The mean nearest-neighbour distance, minimum direct gap, surface energy and ionisation energy of films with (010) faces that contain iodine

We calculated the mean nearest-neighbour distance, minimum direct gap, surface energy and ionisation energy of 6 films with (010) faces that contain iodine with r2SCAN in VASP. The table reports the results.

| crystal | crystal structure | film | mean nearest-neighbour distance (Å) | minimum direct gap (eV) | surface energy (J/m²) | ionisation energy (eV) |
|---|---|---|---|---|---|---|
| BiSeI(010) | Pnma | 4.2 Å | 2.7367 | 2.4 | 0.19 | 6.338 |
| BiSI(010) | Pnma | 4.2 Å | 2.7303 | 2.6 | 0.18 | 6.664 |
| CsBaI3(010) | Pnma | 5.2 Å | 3.4464 | 4.7 | 0.14 | 6.635 |
| RbAuI3(010) | C2/m | 11.8 Å | 2.8510 | 1.0 | 0.13 | 6.151 |
| InI(010) | Cmcm | 18.6 Å | 3.2116 | 1.9 | 0.09 | 4.862 |
| La3SiI5(010) | P-1 | 8.7 Å | 3.0032 | 0.7 | 0.09 | 3.975 |

The ionisation energy and the minimum direct gap mostly rise together in this table. BiSI(010) and CsBaI3(010) form an exception. The ionisation energy of BiSI(010) (6.664 eV) is higher than that of CsBaI3(010) (6.635 eV). Even so, the minimum direct gap of BiSI(010) (2.6 eV) is smaller than that of CsBaI3(010) (4.7 eV). Among these crystals, CsBaI3(010) reaches the largest minimum direct gap. The crystal with the smallest minimum direct gap is La3SiI5(010).